Calculations with r2SCAN in GPAW 26.7.0 provided the density of states near the Fermi level, distance to the site's neighbours and change in volume per atom of the 8 point defects in crystals that contain bismuth collected in the following table.

| crystal | crystal structure | defect | DOS within 0.4 eV of the Fermi level (states/eV per atom) | mean distance to neighbours (Å) | change in volume (%) |
|---|---|---|---|---|---|
| Ba2Pd4BiAs3 | I4mm | 25% Cu | 0.30 | 2.55 | −1.35 |
| LuBi | rock salt | 25% Si | 0.31 | 3.04 | −5.47 |
| InAu2Bi | P-6m2 | 25% Ag | 0.34 | 2.91 | −1.18 |
| PdBi | NiAs type | 25% Sb | 0.45 | 2.80 | −2.22 |
| Ba2Bi | I4/mmm | 25% Sn | 0.40 | 3.75 | 0.21 |
| Ga2InBi2Sb | P3m1 | Ge-doped, cell of 24 atoms | 0.13 | 2.81 | 1.05 |
| In2Au2BiSb | P-4m2 | 25% Sn | 0.40 | 2.85 | 0.83 |
| In2Pd2Bi | P3m1 | 25% Pb | 0.42 | 2.88 | 2.74 |

The largest distance to the site's neighbours in the table belongs to Ba2Bi with 25% Sn, with 3.75 Å. The smallest distance to the site's neighbours is that of Ba2Pd4BiAs3 with 25% Cu, with 2.55 Å. The distance to the site's neighbours does not follow the density of states near the Fermi level in any recognizable way across the crystals listed. A comparison of averages gives a mean distance to the site's neighbours of 2.74 Å for the 3 crystals that contain palladium, against 3.07 Å for all other entries.